Below you will find 16 films that contain nitrogen. Their electron affinity and ionisation energy were calculated with PBE, and CP2K was the program used. Before these calculations, the crystal structures had been relaxed with PBEsol.

| crystal | crystal structure | film | electron affinity (eV) | ionisation energy (eV) |
|---|---|---|---|---|
| YScN2(110) | P4/mmm | 11.7 Å | 3.12 | 3.14 |
| YScAl2N4(11-20) | R-3m | 7.8 Å | 2.61 | 3.39 |
| YSc3InN5(110) | I4mm | 9.2 Å | 2.79 | 3.52 |
| YSc2N3(001) | Immm | 9.8 Å | 3.46 | 3.60 |
| ScAlN2(110) | P4/mmm | 8.6 Å | 2.31 | 3.67 |
| YAlN2(11-20) | P3m1 | 8.6 Å | 1.90 | 3.81 |
| Al3AsN2(11-20) | P3m1 | 8.2 Å | 3.93 | 4.01 |
| Sc2AlGa3N6(10-10) | P31m | 4.9 Å | 2.71 | 4.22 |
| Sc2Al3InN6(10-10) | P31m | 9.8 Å | 2.23 | 4.34 |
| YSc4GaN6(110) | – | 9 Å, Ga at the surface | 4.00 | 4.38 |
| Ti2N2O(110) | Cmc2_1 | 10.3 Å | 2.57 | 4.67 |
| In3As2N(11-20) | P3m1 | 8.1 Å | 4.43 | 4.98 |
| AlBN2(010) | Cm | 5.3 Å | 3.01 | 4.99 |
| AlGaIn2N4(11-20) | R3m | 5.0 Å | 4.44 | 4.99 |
| GaN(110) | zinc blende | 9.6 Å | 4.19 | 5.79 |
| BaCSNCl(010) | P2_1/m | 4.6 Å | 2.31 | 6.46 |

It is worth checking whether electron affinity and ionisation energy are related. For these crystals, no clear link can be seen. Of the crystals listed, 4 contain gallium. Their mean electron affinity is 3.83 eV, while the others have a mean of 2.89 eV.